Minimum direct gap and volume per atom for a set of crystals that contain selenium

VASP 6.6.1 calculations with r2SCAN gave the minimum direct gap and volume per atom of the 10 crystals that contain selenium in the table. The mean atomic mass is not a calculated result but follows from the formula.

```json
[
  {"crystal": "B2SeC", "structure": "I-42d", "mean atomic mass (u)": 28, "minimum direct gap (eV)": 1.060, "volume per atom (Å³)": 9.86},
  {"crystal": "Cd3SeS2", "structure": "P-3m1", "mean atomic mass (u)": 80, "minimum direct gap (eV)": 0.933, "volume per atom (Å³)": 21.22},
  {"crystal": "Mg3Zn2Se2S3", "structure": "Cm", "mean atomic mass (u)": 46, "minimum direct gap (eV)": 2.956, "volume per atom (Å³)": 22.64},
  {"crystal": "ZnBeCdSe3", "structure": "P3m1", "mean atomic mass (u)": 71, "minimum direct gap (eV)": 1.642, "volume per atom (Å³)": 22.77},
  {"crystal": "LiSbSe2", "structure": "R-3m", "mean atomic mass (u)": 72, "minimum direct gap (eV)": 0.908, "volume per atom (Å³)": 23.07},
  {"crystal": "ZnIn2Se4", "structure": "spinel", "mean atomic mass (u)": 87, "minimum direct gap (eV)": 0.854, "volume per atom (Å³)": 24.93},
  {"crystal": "SiSe2", "structure": "P3_121", "mean atomic mass (u)": 62, "minimum direct gap (eV)": 2.182, "volume per atom (Å³)": 25.71},
  {"crystal": "SrGa2Se4", "structure": "Cccm", "mean atomic mass (u)": 78, "minimum direct gap (eV)": 2.315, "volume per atom (Å³)": 27.22},
  {"crystal": "Sn2PbTe2Se", "structure": "P3m1", "mean atomic mass (u)": 130, "minimum direct gap (eV)": 0.361, "volume per atom (Å³)": 31.40},
  {"crystal": "Y2Te2Se", "structure": "P-6m2", "mean atomic mass (u)": 102, "minimum direct gap (eV)": 1.729, "volume per atom (Å³)": 35.83}
]
```

The volume per atom ranges from 9.86 Å³ for B2SeC to 35.83 Å³ for Y2Te2Se. A higher mean atomic mass generally goes with a larger volume per atom here, though not in every case. The tendency fails for Cd3SeS2 compared with SiSe2. Its mean atomic mass is higher (80 u against 62 u), but its volume per atom is smaller (21.22 Å³ against 25.71 Å³).